**Point defects in crystals that contain nitrogen: change in volume per atom, substitution energy, distance to the site's neighbours and density of states near the Fermi level**

The table below lists the change in volume per atom, substitution energy, distance to the site's neighbours and density of states near the Fermi level of 13 point defects in crystals that contain nitrogen, calculated with PBEsol in the unnamed code.

```
crystal       crystal structure                      defect  change in volume (%)  substitution energy (eV)  mean distance to neighbours (Å)  DOS within 0.4 eV of the Fermi level (states/eV per atom)
Hf3Ti3C2N4                   Cm  Zr-doped, cell of 36 atoms                  1.29                    −0.047                           2.2436                                                      0.296
BaN2                       C2/c  Se-doped, cell of 24 atoms                  4.90                     0.829                           1.8100                                                      0.504
Ca4In2N                I4_1/amd  Se-doped, cell of 28 atoms                  5.64                    −0.282                           2.7445                                                      0.300
Zr3HfCN3                   Pmmm  Ti-doped, cell of 32 atoms                 −0.91                     0.513                           2.2421                                                      0.313
Zr3C2N                    P-31m   O-doped, cell of 36 atoms                 −0.31                    −4.419                           2.3629                                                      0.325
ScN                   rock salt   Y-doped, cell of 54 atoms                  1.11                     1.009                           2.3086                                                      0.037
Ti2GaN                 P6_3/mmc  Al-doped, cell of 32 atoms                  0.21                     0.241                           2.8760                                                      0.427
In8As5N3                  I-4m2  Te-doped, cell of 32 atoms                  1.71                    −0.187                           2.7737                                                      0.140
ZrHfTiN3                   P3m1  Mo-doped, cell of 24 atoms                 −1.22                     2.947                           2.2375                                                      0.366
Ti2AlN                 P6_3/mmc  Ga-doped, cell of 32 atoms                 −0.20                    −0.185                           2.8820                                                      0.440
V3GeN                      Cmcm   C-doped, cell of 30 atoms                  0.24                     1.427                           1.9971                                                      0.775
ZrN                   rock salt   O-doped, cell of 32 atoms                  0.12                    −1.425                           2.3594                                                      0.313
Zr2HfTi2NbN6               Amm2  Sn-doped, cell of 24 atoms                  0.74                     6.329                           2.1816                                                      0.398
```

The highest substitution energy in the table belongs to Sn-doped Zr2HfTi2NbN6, at 6.329 eV, while the lowest is that of O-doped Zr3C2N, at −4.419 eV. As a general tendency, rather than a rule, the crystals with a larger distance to the site's neighbours are those with a lower substitution energy. The tendency does not hold for Al-doped Ti2GaN and O-doped ZrN. The distance to the site's neighbours is 2.8760 Å for Al-doped Ti2GaN and 2.3594 Å for O-doped ZrN, but the substitution energy of Al-doped Ti2GaN, 0.241 eV, is higher than the −1.425 eV of O-doped ZrN. A mean substitution energy of 2.435 eV is found for the 4 crystals that contain hafnium, compared with −0.332 eV for the rest of the table.